# Outward shift of the neighbours, density of states near the Fermi level and defect formation energy for a set of nitrogen vacancies

Calculations with r2SCAN in the unnamed plane-wave code gave the outward shift of the neighbours, density of states near the Fermi level and defect formation energy of 10 nitrogen vacancies, which are listed here.

| crystal | crystal structure | defect | mean outward shift of neighbours (Å) | DOS within 0.4 eV of the Fermi level (states/eV per atom) | defect formation energy (eV) |
|---|---|---|---|---|---|
| Ti5SnN6 | C2/m | N vacancy (next to 2 Sn and 4 Ti), cell of 23 atoms | -0.058 | 0.4 | 1.694 |
| Hf4N3 | I4/mmm | N vacancy (site 1 of 2), cell of 34 atoms | 0.040 | 0.4 | -0.268 |
| ZrTi2N3 | I4/mmm | N vacancy (next to 2 Ti and 4 Zr), cell of 29 atoms | 0.028 | 0.4 | 3.321 |
| HfTi2N3 | P-3m1 | N vacancy (next to 3 Hf and 3 Ti), cell of 23 atoms | 0.032 | 0.4 | 3.351 |
| W3Mo5N8 | Cm | N vacancy (site 5 of 6), cell of 31 atoms | 0.019 | 0.4 | 2.219 |
| Hf2TiNb3N6 | P3m1 | N vacancy (site 3 of 6), cell of 47 atoms | -0.003 | 0.3 | 3.216 |
| Zr3HfNb2N6 | P-6m2 | N vacancy (site 1 of 3), cell of 47 atoms | 0.025 | 0.3 | 3.636 |
| Ti2CN | R-3m | N vacancy, cell of 27 atoms | 0.082 | 0.3 | 2.804 |
| Zr2HfN3 | Cm | N vacancy (site 6 of 6), cell of 35 atoms | 0.032 | 0.3 | 3.678 |
| TaNbN2 | P-6m2 | N vacancy, cell of 47 atoms | -0.005 | 0.2 | 3.110 |

Within this set, the defect formation energy does not follow the outward shift of the neighbours in any clear way. At 0.082 Å, the outward shift of the neighbours of the N vacancy in Ti2CN is the largest in the set. That of the N vacancy in Ti5SnN6, -0.058 Å, is the smallest. All defects are neutral, and their energies refer to atoms exchanged with the pure elements.